Below you find the volume per atom, Fermi velocity and minimum optical phonon frequency of 8 crystals of three elements. None of these values were measured. They were calculated with PBE in VASP 6.6.1.

```json
[
  {"crystal": "CdSnSb2", "structure": "R3m", "volume per atom (Å³)": 36.3, "mean Fermi velocity (×10⁵ m/s)": 4.3, "min. optical phonon at Γ (cm⁻¹)": 31.5},
  {"crystal": "CoPdSi2", "structure": "P4/mmm", "volume per atom (Å³)": 12.5, "mean Fermi velocity (×10⁵ m/s)": 4.1, "min. optical phonon at Γ (cm⁻¹)": 51.1},
  {"crystal": "AlGaCo2", "structure": "P4/mmm", "volume per atom (Å³)": 11.8, "mean Fermi velocity (×10⁵ m/s)": 2.5, "min. optical phonon at Γ (cm⁻¹)": 184.2},
  {"crystal": "TiNbCo2", "structure": "P4/mmm", "volume per atom (Å³)": 13.5, "mean Fermi velocity (×10⁵ m/s)": 3.1, "min. optical phonon at Γ (cm⁻¹)": 130.8},
  {"crystal": "GaSbAs2", "structure": "P-4m2", "volume per atom (Å³)": 29.0, "mean Fermi velocity (×10⁵ m/s)": 4.9, "min. optical phonon at Γ (cm⁻¹)": 36.5},
  {"crystal": "Zr2HfIn", "structure": "Heusler", "volume per atom (Å³)": 22.2, "mean Fermi velocity (×10⁵ m/s)": 2.3, "min. optical phonon at Γ (cm⁻¹)": 101.8},
  {"crystal": "FeCo2Ni", "structure": "Cmmm", "volume per atom (Å³)": 11.1, "mean Fermi velocity (×10⁵ m/s)": 2.9, "min. optical phonon at Γ (cm⁻¹)": 125.0},
  {"crystal": "Cd2CuAg", "structure": "P4/mmm", "volume per atom (Å³)": 17.9, "mean Fermi velocity (×10⁵ m/s)": 11.9, "min. optical phonon at Γ (cm⁻¹)": 81.4}
]
```

The Fermi velocity is highest for Cd2CuAg. Its value is 11.9 ×10⁵ m/s. The Fermi velocity is lowest for Zr2HfIn. Its value is 2.3 ×10⁵ m/s. A pattern appears when we sort by minimum optical phonon frequency. As the minimum optical phonon frequency becomes higher, the Fermi velocity mostly becomes lower. Some crystals may break the pattern. Be careful with this trend. For TiNbCo2, the minimum optical phonon frequency is 130.8 cm⁻¹ and the Fermi velocity is 3.1 ×10⁵ m/s. For Zr2HfIn, the minimum optical phonon frequency is 101.8 cm⁻¹ and the Fermi velocity is 2.3 ×10⁵ m/s. Here the higher minimum optical phonon frequency comes with a Fermi velocity that is higher. Some crystals contain cobalt. There are 4 of them. On average, their Fermi velocity is 3.1 ×10⁵ m/s. For the others, the average is 5.8 ×10⁵ m/s.

The method PBE usually gives slightly larger volumes than measured. This in turn gives slightly lower densities.